Calculations with SCAN in VASP 6.6.1 supplied the minimum direct gaps shown here for 15 crystals of two elements. Before the calculations, each structure was relaxed with PBE+D3(BJ). Only the formula is needed for the mean atomic mass, so it is not a result of the calculations.

\begin{tabular}{lrr}
\hline
crystal & mean atomic mass (u) & minimum direct gap (eV) \\
\hline
MoS2 (R3m) & 53.36 & 1.9 \\
WS3 (P4/ncc) & 70.00 & 1.0 \\
PtS2 (CdI2 type) & 86.40 & 1.0 \\
ZnO (P6\_3/mmc) & 40.69 & 1.0 \\
InTe (C2/m) & 121.21 & 0.4 \\
Sb2Se3 (C2/m) & 96.09 & 0.3 \\
ZnO (rock salt) & 40.69 & 2.7 \\
WS3 (P-42\_1m) & 70.00 & 1.3 \\
GaSe (P-6m2) & 74.35 & 1.1 \\
Sb2Se3 (Pnma) & 96.09 & 0.9 \\
ZnO (wurtzite) & 40.69 & 1.1 \\
ZrSe2 (CdI2 type) & 83.06 & 1.2 \\
BiSe2 (C2/m) & 122.31 & 0.8 \\
InSe (R3m) & 96.90 & 0.6 \\
SbBr3 (C2/m) & 90.37 & 2.4 \\
\hline
\end{tabular}

- Among all entries, ZnO (rock salt) shows the largest minimum direct gap (2.7 eV) and Sb2Se3 (C2/m) the smallest (0.3 eV).
- Crystals with a larger minimum direct gap mostly have a lower mean atomic mass, though there are exceptions.
- For SbBr3 (minimum direct gap 2.4 eV, mean atomic mass 90.37 u) and ZnO (P6_3/mmc) (minimum direct gap 1.0 eV, mean atomic mass 40.69 u), the tendency fails: the larger minimum direct gap belongs to SbBr3, yet its mean atomic mass is higher.
- Of the entries, 6 contain selenium. Their mean minimum direct gap is 0.8 eV, against 1.4 eV for the remainder.